The data set contains 7 crystals that contain nickel. For each, the shear modulus and mean nearest-neighbour distance were calculated with PBE, using VASP 6.6.1.

| crystal | structure | shear modulus (GPa) | mean nearest-neighbour distance (Å) |
|---|---|---|---|
| NiO | R-3m | 76 | 2.0956 |
| V6NiCu | Pm-3 | 88 | 2.3943 |
| BeAl2Ni3 | P-3m1 | 59 | 2.3999 |
| Al5Ni3Cu2 | P4/mmm | 67 | 2.5156 |
| Al2NiRu | P4/mmm | 101 | 2.5599 |
| Ni2CuIr | Pmmm | 88 | 2.5676 |
| LiZr2InNi | Cmmm | 37 | 2.6440 |

Of the crystals listed, LiZr2InNi has the largest mean nearest-neighbour distance (2.6440 Å) and NiO the smallest (2.0956 Å). In this table, the mean nearest-neighbour distance and the shear modulus show no clear relation.